Below are 15 films that contain sulfur. Their ionisation energy, minimum direct gap and electron affinity were computed at the LAK level with VASP 6.6.1. The crystal structures were relaxed beforehand with r2SCAN.

| crystal | crystal structure | film | ionisation energy (eV) | minimum direct gap (eV) | electron affinity (eV) |
|---|---|---|---|---|---|
| PbS(001) | rock salt | 11.8 Å | 4.641 | 2.06 | 2.58 |
| Mg3Se2S(10-10) | P-3m1 | 13.1 Å | 4.700 | 1.16 | 3.55 |
| Li2S(11-20) | P6_3/mmc | 7.8 Å | 5.387 | 3.75 | 1.64 |
| CdHgSeS(11-20) | P3m1 | 8.5 Å | 6.034 | 1.68 | 4.36 |
| KSbS2(001) | C2/c | 14.6 Å | 4.872 | 1.67 | 3.20 |
| CaSO4(100) | Cmcm | 3.5 Å | 7.496 | 5.75 | 1.75 |
| BaCSNCl(010) | P2_1/m | 9.3 Å | 6.004 | 4.64 | 1.39 |
| KBiS2(11-20) | R-3m | 12.3 Å | 4.630 | 2.41 | 2.24 |
| BiSI(010) | Pnma | 8.4 Å | 6.320 | 2.55 | 3.81 |
| HgPbS2(11-20) | R3m | 6.1 Å | 5.562 | 1.94 | 3.78 |
| PbSO3(010) | P2_1/m | 10.8 Å | 6.392 | 3.47 | 2.92 |
| Na4SeS(101) | P4/mmm | 3.8 Å | 4.204 | 2.61 | 1.59 |
| Ag3PS4(100) | Pmn2_1 | 15.1 Å | 5.869 | 2.28 | 3.59 |
| HgS(110) | zinc blende | 10.4 Å | 5.848 | 0.89 | 4.95 |
| Na2S(111) | antifluorite | 15.1 Å | 4.309 | 3.04 | 1.27 |

- Look at the column for the electron affinity. Its largest entry, 4.95 eV, is that of HgS(110). Its smallest entry, 1.27 eV, is that of Na2S(111).
- Compare any two crystals in the table. In most cases, the one with the larger minimum direct gap has the smaller electron affinity.
- CaSO4(100) and Na2S(111) run against this tendency. Although CaSO4(100) has the larger minimum direct gap (5.75 eV, compared with 3.04 eV for Na2S(111)), its electron affinity of 1.75 eV is larger than the 1.27 eV of Na2S(111).
- Consider only the 3 crystals that contain mercury. Their mean electron affinity comes to 4.36 eV. The remaining crystals give a mean of 2.46 eV.